### Distance to the site's neighbours and change in volume per atom across point defects in crystals that contain selenium

This brief covers 14 point defects in crystals that contain selenium. For each, it gives distance to the site's neighbours and change in volume per atom. The values come from PET-MAD-S 1.6 calculations run in UPET.

| crystal | crystal structure | defect | mean distance to neighbours (Å) | change in volume (%) |
|---|---|---|---|---|
| LiInSe2 | I4_1/amd | Te-doped, cell of 32 atoms | 2.921 | 1.774 |
| Mg2Cd4TeSe5 | P3m1 | Al-doped, cell of 48 atoms | 2.520 | -0.440 |
| Zn5Te3Se2 | I-4m2 | I-doped, cell of 30 atoms | 2.811 | 0.947 |
| Pb8Te4Se3S | C2/m | 25% Bi | 3.200 | 0.713 |
| PtTeSe | P3m1 | S-doped, cell of 27 atoms | 2.485 | -0.624 |
| Cs2SeBr6 | Fm-3m | Ba-doped, cell of 36 atoms | 3.661 | -2.514 |
| ZnHgTeSe | R3m | 25% Au | 2.667 | -2.392 |
| Cd2SeS | R-3m | 25% Br | 2.919 | 0.852 |
| InCuSe2 | I-42d | 25% Cd | 2.633 | -0.310 |
| Zn6SeS5 | P3m1 | 5% Cl | 2.559 | 0.911 |
| Sn4Se5S3 | Cm | Br-doped, cell of 24 atoms | 2.903 | 2.229 |
| Cu2HgSiSe4 | I-4 | Ge-doped, cell of 32 atoms | 2.414 | 0.777 |
| GaCuSe2 | I-42d | C-doped, cell of 40 atoms | 1.928 | -3.033 |
| Pb3SeS2 | C2/m | 8.33% Bi | 2.924 | -0.363 |

Ba-doped Cs2SeBr6 has the largest distance to the site's neighbours in the table: 3.661 Å. C-doped GaCuSe2 has the smallest: 1.928 Å. The distance to the site's neighbours and the change in volume per atom show no clear relation in this table. Split the table by whether the crystals contain copper. The 3 that do average 2.325 Å in distance to the site's neighbours. The rest average 2.870 Å. Br-doped Sn4Se5S3 and Pb3SeS2 with 8.33% Bi match closely in distance to the site's neighbours (2.903 Å, 2.924 Å). They part clearly in change in volume per atom (2.229 %, -0.363 %).